# Calculated density of states near the Fermi level and Fermi velocity for elemental crystals

This section reports calculated density of states near the Fermi level and Fermi velocity for 12 elemental crystals. All values come from LDA calculations carried out in GPAW. Note on method: the structures were relaxed with r2SCAN ahead of, and independently of, the calculations reported here.

| crystal | structure | DOS within 0.2 eV of the Fermi level (states/eV per atom) | mean Fermi velocity (×10⁵ m/s) |
|---|---|---|---|
| Pd | fcc | 2.280 | 2.881 |
| Fe | fcc | 2.043 | 2.322 |
| Sr | bcc | 1.366 | 2.562 |
| Mo | fcc | 1.264 | 5.426 |
| Mo | bcc | 0.644 | 7.671 |
| Pb | I4_1/amd | 0.605 | 11.891 |
| Sn | I4_1/amd | 0.482 | 12.551 |
| In | bcc | 0.481 | 14.273 |
| In | I4/mmm | 0.438 | 14.789 |
| Ge | I4_1/amd | 0.398 | 13.563 |
| Si | I4_1/amd | 0.363 | 12.559 |
| Cu | hcp | 0.305 | 10.520 |

- There is a general tendency for the density of states near the Fermi level to be lower where the Fermi velocity is higher, although the pattern is not strict.
- An exception is In (bcc) compared with Cu: although the Fermi velocity of In (bcc) is higher (14.273 ×10⁵ m/s against 10.520 ×10⁵ m/s), its density of states near the Fermi level is higher (0.481 states/eV per atom against 0.305 states/eV per atom).
- In terms of density of states near the Fermi level, Pd (2.280 states/eV per atom) and Cu (0.305 states/eV per atom) mark the two ends of the range.